Calculations with r2SCAN, performed in VASP, provide the density of states near the Fermi level and maximum shift of a host atom of 15 carbon vacancies in crystals that contain carbon, which are shown in the table.

| crystal | crystal structure | defect | DOS within 0.4 eV of the Fermi level (states/eV per atom) | max. shift of a host atom (Å) |
|---|---|---|---|---|
| Si5GeC4 | Cm | C vacancy (site 4 of 4), cell of 29 atoms | 0.0 | 1.33 |
| Si5C3 | Cm | C vacancy (site 3 of 3), cell of 31 atoms | 0.1 | 1.45 |
| Si4GeSnC4 | P3m1 | C vacancy (site 1 of 4), cell of 29 atoms | 0.1 | 1.41 |
| Al3InC3 | P-6m2 | C vacancy (5-fold site), cell of 27 atoms | 0.2 | 0.26 |
| TiC | P6_3/mmc | C vacancy, cell of 31 atoms | 0.2 | 0.10 |
| YC2 | I4/mmm | C vacancy, cell of 23 atoms | 0.2 | 0.50 |
| ZrTa5C6 | P-3m1 | C vacancy (site 3 of 3), cell of 35 atoms | 0.3 | 0.12 |
| Hf4CN3 | Pm-3m | C vacancy, cell of 31 atoms | 0.3 | 0.05 |
| HfTi2CN2 | P-3m1 | C vacancy, cell of 23 atoms | 0.3 | 0.10 |
| TaNb3C4 | Pm-3m | C vacancy (next to 6 Nb), cell of 31 atoms | 0.4 | 0.11 |
| TaSiC2 | P3m1 | C vacancy (next to 3 Si and 1 Ta), cell of 35 atoms | 0.4 | 0.47 |
| Ta2VC3 | I4/mmm | C vacancy (next to 5 Ta and 1 V), cell of 29 atoms | 0.4 | 0.17 |
| Ti8C5 | R-3m | C vacancy (site 2 of 3), cell of 25 atoms | 0.5 | 0.06 |
| TiWMoC2 | R3m | C vacancy (next to 3 Mo and 3 W), cell of 34 atoms | 0.5 | 0.09 |
| Ti3AlC | Pm-3m | C vacancy, cell of 39 atoms | 0.7 | 0.06 |

A larger maximum shift of a host atom usually goes together with a lower density of states near the Fermi level in this table. A case that does not fit is that of the C vacancy in TaSiC2 and the C vacancy in TiC. The maximum shift of a host atom is 0.47 Å for the C vacancy in TaSiC2 and 0.10 Å for the C vacancy in TiC, and the density of states near the Fermi level is 0.4 states/eV per atom and 0.2 states/eV per atom, so the crystal with the larger maximum shift of a host atom here has the higher density of states near the Fermi level. Another case that runs against the tendency involves the C vacancy in TaNb3C4 and the C vacancy in Hf4CN3. The maximum shift of a host atom is larger for the C vacancy in TaNb3C4, at 0.11 Å, than for the C vacancy in Hf4CN3, at 0.05 Å, whereas the density of states near the Fermi level is higher for the C vacancy in TaNb3C4 (0.4 states/eV per atom) than for the C vacancy in Hf4CN3 (0.3 states/eV per atom).